Calculated band gaps of crystals that contain oxygen

Set: 15 crystals that contain oxygen. Quantities: band gaps. Source: PBE calculations in FLEUR. The column of mean atomic mass needs no calculation. The formula fixes it.

```
crystal              band gap (eV)  mean atomic mass (u)
ZnAl2O4 (spinel)               3.9                 26.19
YAuO2 (P6_3/mmc)               2.7                 79.47
AlBiO3 (R3m)                   2.5                 56.79
ZrSnO4 (I4_1/amd)              2.5                 45.66
HfTiPb2O6 (Fm-3m)              2.4                 73.68
BaSrTi2O6 (R3m)                2.3                 41.67
SrCaTi2O6 (P4/mmm)             1.8                 31.94
Ti3SnPb2O9 (P4/mmm)            1.4                 54.71
HfSiGeSnO8 (Pmmm)              1.3                 43.83
CdSnO3 (Pnma)                  0.7                 55.82
LiGe2BiO6 (P4/mmm)             0.5                 45.72
Hf2Ag2O5 (P4/mmm)              0.0                 72.52
MoO2 (P4_2/mnm)                0.0                 42.65
Ba2HfVO6 (P4/mmm)              0.0                 60.01
VO (rock salt)                 0.0                 33.47
```

In this set, the mean atomic mass does not follow the band gap.